The table below covers 13 films that contain silicon. Its columns give the mean nearest-neighbour distance and surface energy. None of these values was measured. They come from PET-MAD-S 1.6 calculations in UPET 0.3.1.

| crystal | crystal structure | film | mean nearest-neighbour distance (Å) | surface energy (J/m²) |
|---|---|---|---|---|
| Ag2HgSiTe4(100) | I-42m | 12.6 Å | 2.608 | 0.36 |
| BaSi2(11-20) | CdI2 type | 10.1 Å | 2.725 | 0.47 |
| CaAlSi(11-20) | P-6m2 | 10.5 Å | 2.690 | 1.11 |
| TiPtSi2(100) | Pmn2_1 | 8.0 Å | 2.501 | 1.35 |
| IrSi(001) | P2_13 | 9.5 Å | 2.420 | 1.36 |
| W2SiGe3(010) | Amm2 | 9.4 Å | 2.577 | 1.63 |
| SiGeO4(001) | P2_1 | 14.1 Å | 1.639 | 1.70 |
| NbSiC2(11-20) | P6_3mc | 6.4 Å | 1.870 | 1.88 |
| NbWSi4(100) | C2/m | 8.0 Å | 2.543 | 2.02 |
| HfTiSi4(110) | F222 | 4.3 Å | 2.447 | 2.03 |
| WSiC2(11-20) | R3m | 6.2 Å | 1.867 | 2.38 |
| VSiC2(11-20) | P3m1 | 6.2 Å | 1.841 | 2.40 |
| SiO2(0001) | P3_221 | 7.3 Å | 1.578 | 2.54 |

Compare the mean nearest-neighbour distance with the surface energy. On the whole, a larger mean nearest-neighbour distance comes with a lower surface energy. NbWSi4(100) and IrSi(001) break the pattern. NbWSi4(100) has the larger mean nearest-neighbour distance, at 2.543 Å against 2.420 Å. Its surface energy, 2.02 J/m², is higher than the 1.36 J/m² of IrSi(001). Compare Ag2HgSiTe4(100) with W2SiGe3(010). The mean nearest-neighbour distance is almost equal (2.608 Å and 2.577 Å). The surface energy is not: 0.36 J/m² for Ag2HgSiTe4(100), 1.63 J/m² for W2SiGe3(010). BaSi2(11-20) has the largest mean nearest-neighbour distance in the table, at 2.725 Å. SiO2(0001) has the smallest mean nearest-neighbour distance, at 1.578 Å.